Table of distance to the site's neighbours and change in volume per atom for point defects in crystals that contain titanium

The following values of distance to the site's neighbours and change in volume per atom were obtained from HSE06 calculations in the unnamed plane-wave code for 8 point defects in crystals that contain titanium.

\begin{tabular}{lrrrr}
\hline
crystal & crystal structure & defect & mean distance to neighbours (Å) & change in volume (\%) \\
\hline
Ti & hcp & 3.12\% Sr & 3.0429 & 2.855 \\
TiAl & P4/mmm & Pb-doped, cell of 32 atoms & 2.9255 & 1.442 \\
Ti2Rh & I4/mmm & 10\% Nb & 2.9019 & 0.980 \\
TiPt3 & Cu3Au type & Sn-doped, cell of 32 atoms & 2.8216 & 1.189 \\
TiSi2 & Fddd & 12.5\% Mg & 2.7744 & 1.777 \\
TiIr3 & Cu3Au type & Hf-doped, cell of 32 atoms & 2.7579 & 0.995 \\
Ti10Ga6C & P-31m & 5\% Ta & 2.6960 & 0.271 \\
Ti5Ge3O & P6\_3/mcm & V-doped, cell of 36 atoms & 2.5713 & -0.715 \\
\hline
\end{tabular}

Of all crystals listed, Ti with 3.12% Sr has the largest distance to the site's neighbours (3.0429 Å), while V-doped Ti5Ge3O has the smallest (2.5713 Å). As a general tendency, the change in volume per atom is larger where the distance to the site's neighbours is larger. The tendency does not hold for every pair. For Ti2Rh with 10% Nb, the distance to the site's neighbours is larger than for TiSi2 with 12.5% Mg (2.9019 Å and 2.7744 Å), but the change in volume per atom is smaller (0.980 % and 1.777 %).